For 7 crystals that contain hafnium, Drude plasma energy and density were calculated with PBE using VASP 6.6.1. The results are tabulated below.

| crystal | structure | Drude plasma energy (eV) | density (g/cm³) |
|---|---|---|---|
| HfTaWC3 | Imm2 | 6.3 | 14.18 |
| Hf2TaC3 | Immm | 5.6 | 13.20 |
| HfPtRuSi2 | I-4m2 | 4.9 | 11.28 |
| HfWMoC2 | R3m | 4.7 | 12.56 |
| ZrHfB4 | Immm | 4.4 | 8.56 |
| HfVMoC2 | R3m | 3.7 | 9.55 |
| HfTi2C3 | P-3m1 | 3.6 | 7.81 |

In most cases, the density increases as the Drude plasma energy does. Against this tendency, HfPtRuSi2 has a higher Drude plasma energy than HfWMoC2 (4.9 eV against 4.7 eV) and still a lower density (11.28 g/cm³ against 12.56 g/cm³).